Table of distance to the site's neighbours and change in volume per atom for point defects in crystals that contain tungsten

Each row gives distance to the site's neighbours and change in volume per atom for one of 19 point defects in crystals that contain tungsten. The numbers were calculated with rev-vdW-DF2, using VASP.

<table>
<tr><th>crystal</th><th>crystal structure</th><th>defect</th><th>mean distance to neighbours (Å)</th><th>change in volume (%)</th></tr>
<tr><td>TiWTe4</td><td>P-6m2</td><td>25% Bi</td><td>3.0570</td><td>0.408</td></tr>
<tr><td>WMoTe4</td><td>P-3m1</td><td>16.7% Bi</td><td>3.0378</td><td>3.130</td></tr>
<tr><td>W3MoTe8</td><td>Imm2</td><td>6.25% Bi</td><td>2.8786</td><td>0.015</td></tr>
<tr><td>W4Te3Se2S3</td><td>Pm</td><td>12.5% Sb</td><td>2.8744</td><td>2.558</td></tr>
<tr><td>TaWTe4</td><td>P-6m2</td><td>11.1% Sc</td><td>2.8505</td><td>0.620</td></tr>
<tr><td>W2TeSe3</td><td>P3m1</td><td>16.7% Sb</td><td>2.8057</td><td>−0.455</td></tr>
<tr><td>TaWSe4</td><td>P-6m2</td><td>Te-doped, cell of 24 atoms</td><td>2.7791</td><td>1.753</td></tr>
<tr><td>TaWTe2Se2</td><td>P3m1</td><td>12.5% I</td><td>2.7658</td><td>−1.175</td></tr>
<tr><td>WMo3Se8</td><td>P-6m2</td><td>In-doped, cell of 36 atoms</td><td>2.7519</td><td>2.047</td></tr>
<tr><td>W2Te3Se</td><td>P3m1</td><td>25% Ta</td><td>2.6994</td><td>1.556</td></tr>
<tr><td>WMo3Te6Se2</td><td>P-6m2</td><td>Br-doped, cell of 36 atoms</td><td>2.6781</td><td>0.189</td></tr>
<tr><td>WMo3Te5Se3</td><td>P3m1</td><td>Br-doped, cell of 36 atoms</td><td>2.6739</td><td>0.197</td></tr>
<tr><td>W3MoTe6S2</td><td>Pm</td><td>16.7% Cl</td><td>2.6731</td><td>−2.847</td></tr>
<tr><td>WTeSe</td><td>Pnnm</td><td>As-doped, cell of 24 atoms</td><td>2.5742</td><td>−1.847</td></tr>
<tr><td>WSe2</td><td>P6_3/mmc</td><td>Co-doped, cell of 24 atoms</td><td>2.4721</td><td>−0.060</td></tr>
<tr><td>TaWMo2Se8</td><td>P-6m2</td><td>Cr-doped, cell of 36 atoms</td><td>2.4667</td><td>−0.745</td></tr>
<tr><td>WTe2</td><td>P6_3/mmc</td><td>S-doped, cell of 24 atoms</td><td>2.4312</td><td>−1.497</td></tr>
<tr><td>WS2</td><td>P6_3/mmc</td><td>C-doped, cell of 24 atoms</td><td>2.0345</td><td>−0.482</td></tr>
<tr><td>W2SeS3</td><td>P2_1/m</td><td>8.33% N</td><td>2.0120</td><td>−1.062</td></tr>
</table>

The distance to the site's neighbours tends to follow the change in volume per atom. Higher values of one mostly come with higher values of the other. An example against the trend: In-doped WMo3Se8 has a change in volume per atom of 2.047 %, W3MoTe8 with 6.25% Bi one of 0.015 %. The distance to the site's neighbours of In-doped WMo3Se8 is 2.7519 Å, which is smaller than 2.8786 Å for W3MoTe8 with 6.25% Bi. The comparison of Co-doped WSe2 with TaWTe2Se2 with 12.5% I gives one more exception. Here Co-doped WSe2 has the larger change in volume per atom of the two, at −0.060 % compared with −1.175 %. But Co-doped WSe2 has a smaller distance to the site's neighbours, at 2.4721 Å compared with 2.7658 Å for TaWTe2Se2 with 12.5% I.